For 13 crystals that contain sulfur, the table gives the Poisson's ratio and elastic constant C11 as calculated with PBE+D3(BJ) in the unnamed plane-wave code.

| crystal | structure | Poisson's ratio | C11 (GPa) |
|---|---|---|---|
| In4Te2SeS | P3m1 | 0.285 | 55.8 |
| Ga3InSe2S2 | P3m1 | 0.251 | 90.0 |
| ScInSiS | P3m1 | 0.316 | 91.1 |
| Ga2SeS | P-6m2 | 0.244 | 101.1 |
| SiPbS4 | P-4m2 | 0.283 | 118.1 |
| TiSiS4 | P-4m2 | 0.265 | 121.9 |
| Hf2SeS3 | P3m1 | 0.209 | 137.1 |
| PtW3Se6S2 | P3m1 | 0.214 | 167.0 |
| HfMoS4 | P-6m2 | 0.285 | 170.3 |
| TiMoS4 | P-6m2 | 0.264 | 187.1 |
| MoSeS | P-6m2 | 0.202 | 208.5 |
| WMoSe2S2 | P-6m2 | 0.199 | 218.1 |
| WMo3S8 | P-6m2 | 0.204 | 236.5 |

As a rule, where the Poisson's ratio is higher, the elastic constant C11 is lower. The tendency does not hold for HfMoS4 and Ga2SeS. With 0.285 against 0.244, HfMoS4 has the higher Poisson's ratio, yet its elastic constant C11 (170.3 GPa) is higher than that of Ga2SeS (101.1 GPa). Averaging the Poisson's ratio gives 0.206 over the 3 crystals that contain tungsten and 0.260 over the others. The Poisson's ratio ranges from 0.199 for WMoSe2S2 to 0.316 for ScInSiS.